For 12 crystals of space group Cmmm, the table reports the density of states near the Fermi level and density. These are calculated values: VASP was used with TPSS throughout. The mean atomic mass in the table is not a result of the calculations. It follows directly from the chemical formula.

| crystal | mean atomic mass (u) | DOS within 0.2 eV of the Fermi level (states/eV per atom) | density (g/cm³) |
|---|---|---|---|
| NaLiTa2S6 | 58.42 | 0.18 | 4.75 |
| AgRe | 147.04 | 0.77 | 15.42 |
| Ga3Ni5 | 62.83 | 0.47 | 9.04 |
| TaAg | 144.41 | 0.66 | 13.78 |
| InWO4 | 60.44 | 0.20 | 8.09 |
| Ti2Nb2CN3 | 41.95 | 0.40 | 6.62 |
| AgW | 145.86 | 0.70 | 14.70 |
| NbSi | 60.50 | 0.51 | 6.38 |
| AgMo | 101.91 | 0.72 | 10.55 |
| CuIr | 127.88 | 0.98 | 15.78 |
| HfSi | 103.29 | 0.42 | 10.00 |
| CoCu | 61.24 | 0.82 | 9.07 |

The mean atomic mass and the density tend to go together in this table: a higher mean atomic mass usually comes with a higher density. AgW and CuIr go against this tendency. The mean atomic mass of AgW (145.86 u) is higher than that of CuIr (127.88 u), yet its density (14.70 g/cm³) is lower than the density of CuIr (15.78 g/cm³). Compared with CuIr, the crystal AgW has heavier atoms but still a lower density. The larger volume per atom explains this: 16.5 Å³ for AgW and 13.5 Å³ for CuIr. Averaged over the 4 crystals that contain silver, the density is 13.61 g/cm³. For the remaining crystals the mean is 8.72 g/cm³. The highest density in the table belongs to CuIr, at 15.78 g/cm³. The lowest belongs to NaLiTa2S6, at 4.75 g/cm³.